## Maximum zone-centre phonon frequency without LO shift, net spin moment per atom and minimum optical phonon frequency across crystals of two elements

Calculations with PBEsol in VASP 6.6.1 supplied the maximum zone-centre phonon frequency without LO shift, net spin moment per atom and minimum optical phonon frequency shown for the 7 crystals of two elements in this table.

| crystal | max. phonon at Γ, no LO shift (cm⁻¹) | net moment per atom (μB) | min. optical phonon at Γ (cm⁻¹) |
|---|---|---|---|
| Fe3Co (P4/mmm) | 287 | 2.3 | 204.9 |
| SmH2 (fluorite) | 972 | 2.0 | 816.0 |
| Co2Ni (CdI2 type) | 286 | 1.3 | 128.1 |
| HfCo3 (Cu3Au type) | 247 | 0.7 | 129.4 |
| NiPd3 (Cu3Au type) | 241 | 0.3 | 152.7 |
| CoW3 (Fm-3m) | 200 | 0.3 | 134.2 |
| AgRu (P4/mmm) | 215 | 0.0 | 130.2 |

Crystals with a larger net spin moment per atom tend to have a higher maximum zone-centre phonon frequency without LO shift as well, though the trend is not strict. Compare Fe3Co with SmH2. The former has the larger net spin moment per atom, 2.3 μB against 2.0 μB, but its maximum zone-centre phonon frequency without LO shift is lower, 287 cm⁻¹ against 972 cm⁻¹.